The longitudinal speed of sound, transverse speed of sound and mean nearest-neighbour distance of 13 crystals that contain antimony were calculated with r2SCAN in VASP and are tabulated below.

```
crystal,structure,longitudinal speed of sound (km/s),transverse speed of sound (km/s),mean nearest-neighbour distance (Å)
B3SbAsP,Cm,7.8,5.02,2.0295
Ga6SbAsP4,C222,5.6,3.31,2.4026
RuSb2,Pnnm,5.3,3.16,2.6425
Be2SiSnSb2As2,P1,5.0,3.01,2.3753
Al2SbAs,P-3m1,4.8,2.38,2.7088
Al2GaSb3,P3m1,4.6,2.67,2.6668
Ga2SbAs,P3m1,4.5,2.64,2.5125
AlGa2Sb3,P3m1,4.4,2.57,2.6602
AlIn2Sb3,C222_1,4.0,2.22,2.7344
In4SbAs3,P-43m,4.0,2.16,2.6824
In4Sb3P,P-43m,3.9,2.13,2.6973
InSb,zinc blende,3.6,2.01,2.8391
In3AgSb2Te2,P-4m2,3.4,1.76,2.8128
```

- The largest mean nearest-neighbour distance, 2.8391 Å, belongs to InSb, the smallest, 2.0295 Å, to B3SbAsP.
- Crystals with a higher transverse speed of sound generally have a smaller mean nearest-neighbour distance.
- Al2SbAs departs from this: its transverse speed of sound is higher than that of In4SbAs3 (2.38 km/s against 2.16 km/s), yet its mean nearest-neighbour distance is larger (2.7088 Å against 2.6824 Å).
- AlIn2Sb3 and In4Sb3P also depart from the tendency: AlIn2Sb3 has the higher transverse speed of sound (2.22 km/s against 2.13 km/s), yet its mean nearest-neighbour distance is larger (2.7344 Å against 2.6973 Å).